Below are the maximum atomic spin moment and gap between filled and empty levels of 9 aluminium interstitials. Each value comes from a PBE calculation carried out in VASP.

```
crystal,crystal structure,defect,max. spin moment of an atom (μB),gap between filled and empty levels (eV)
LiAlW2O8,P2,"Al interstitial, cell of 25 atoms",0.2,0.100
GaAlN2,P3m1,"Al interstitial, cell of 37 atoms",0.2,0.243
AlGa5N6,P31m,"Al interstitial, cell of 37 atoms",0.2,0.000
Al3GaB2N6,Cm,"Al interstitial, cell of 37 atoms",0.2,0.153
Al5GaN6,Cm,"Al interstitial, cell of 37 atoms",0.2,0.398
ScAlN2,P3m1,"Al interstitial, cell of 49 atoms",0.1,0.145
Al3Ga2InN6,P3m1,"Al interstitial, cell of 49 atoms",0.1,0.046
Al2O3,R3m,"Al interstitial, cell of 36 atoms",0.0,0.684
AlN,wurtzite,"Al interstitial, cell of 49 atoms",0.0,0.122
```

Knowing the maximum atomic spin moment of one of these crystals tells us little about its gap between filled and empty levels. The largest gap between filled and empty levels belongs to the Al interstitial in Al2O3 (0.684 eV) and the smallest to the Al interstitial in AlGa5N6 (0.000 eV).